# Calculated effective electron mass and minimum direct gap of sheets that contain sulfur

The table lists the effective electron mass and minimum direct gap of 8 sheets that contain sulfur, calculated with LDA in CP2K 2026.2. All calculations use structures relaxed earlier with PBE+D3(BJ).

```
crystal               form  electron mass (mₑ)  minimum direct gap (eV)
InBi2SbTe4S2      2 layers               0.128                    0.602
In6TeSe4S         2 layers               0.145                    0.986
In2SeS            3 layers               0.146                    0.791
GaIn5Se5S         2 layers               0.147                    1.051
Ga3Se2S           2 layers               0.155                    1.431
MoS2          single layer               0.460                    1.820
Mo3Se2S4      single layer               0.528                    1.739
Mo2SeS3       single layer               0.531                    1.725
```

Crystals with a larger effective electron mass mostly have a larger minimum direct gap as well. The tendency fails for Mo2SeS3 and MoS2. Although Mo2SeS3 has the larger effective electron mass (0.531 mₑ against 0.460 mₑ), its minimum direct gap is smaller (1.725 eV against 1.820 eV). Minimum direct gap ranges from 0.602 eV for InBi2SbTe4S2 to 1.820 eV for MoS2.